### Table of crystals that contain lead with their band gap, volume per atom and formation energy

Calculations with LAK, run in VASP, provide the band gap, volume per atom and formation energy of the 17 crystals that contain lead in the table below.

| crystal | band gap (eV) | volume per atom (Å³) | formation energy (eV/atom) |
|---|---|---|---|
| TiSnPb2O6 (Imm2) | 3.13 | 13.401 | -2.2086 |
| SrIr2PbO6 (P-6m2) | 0.00 | 14.011 | -1.3781 |
| ZrHfPb2O6 (P4/mmm) | 2.93 | 14.500 | -2.8645 |
| SiPbC2 (R3m) | 0.88 | 14.634 | 0.8758 |
| BaSrZrPbO6 (F-43m) | 2.70 | 15.380 | -2.7954 |
| BaPbO3 (cubic perovskite) | 0.00 | 16.480 | -1.9692 |
| SnPbBiSbCl2O4 (Cm) | 2.31 | 19.901 | -1.5542 |
| SnPbBiSbCl2O4 (Amm2) | 2.66 | 20.016 | -1.5582 |
| Al2Pb (CdI2 type) | 0.00 | 23.076 | 0.4184 |
| Mg5Pb (R32) | 0.00 | 23.703 | 0.0308 |
| Si3Ge4Pb (Amm2) | 0.00 | 24.715 | 0.1831 |
| Mg2CdPb (F-43m) | 0.00 | 25.971 | 0.1304 |
| Si3Ge5Pb2 (Imm2) | 0.00 | 26.220 | 0.1863 |
| Pb4TeSe3 (Pm-3m) | 0.96 | 32.992 | -0.6283 |
| CdPbSeS (Pmm2) | 1.35 | 33.641 | -0.6777 |
| KPbCl3 (cubic perovskite) | 2.86 | 36.947 | -1.7277 |
| CsPbBr3 (cubic perovskite) | 2.39 | 42.625 | -1.6624 |

As a rule, the formation energy is lower where the band gap is larger. The tendency does not hold for CdPbSeS and BaPbO3. Although CdPbSeS has a larger band gap (1.35 eV against 0.00 eV), its formation energy is higher than that of BaPbO3 (-0.6777 eV/atom against -1.9692 eV/atom). The 3 crystals that contain tin have a mean band gap of 2.70 eV, the others a mean of 1.01 eV.